Calculated surface energy and mean nearest-neighbour distance, films with (311) faces

The table covers 8 films with (311) faces. Their surface energy and mean nearest-neighbour distance were not measured but calculated, using PBEsol as implemented in GPAW 26.7.0.

| crystal | crystal structure | film | surface energy (J/m²) | mean nearest-neighbour distance (Å) |
|---|---|---|---|---|
| Ta(311) | bcc | 4.5 Å | 2.99 | 2.62 |
| Rh(311) | fcc | 8.0 Å | 2.86 | 2.61 |
| AuGe2(311) | fluorite | 5.6 Å | 0.74 | 2.57 |
| Nb(311) | bcc | 5.0 Å | 2.72 | 2.55 |
| Pt(311) | fcc | 4.7 Å | 2.10 | 2.50 |
| Cu(311) | fcc | 9.7 Å | 1.89 | 2.48 |
| Mo(311) | bcc | 3.8 Å | 3.26 | 2.39 |
| NiCu2(311) | fluorite | 11.4 Å | 1.81 | 2.32 |

Of all entries, Mo(311) had the highest surface energy, at 3.26 J/m², and AuGe2(311) the lowest, at 0.74 J/m². In this set, the mean nearest-neighbour distance did not follow the surface energy in any clear way.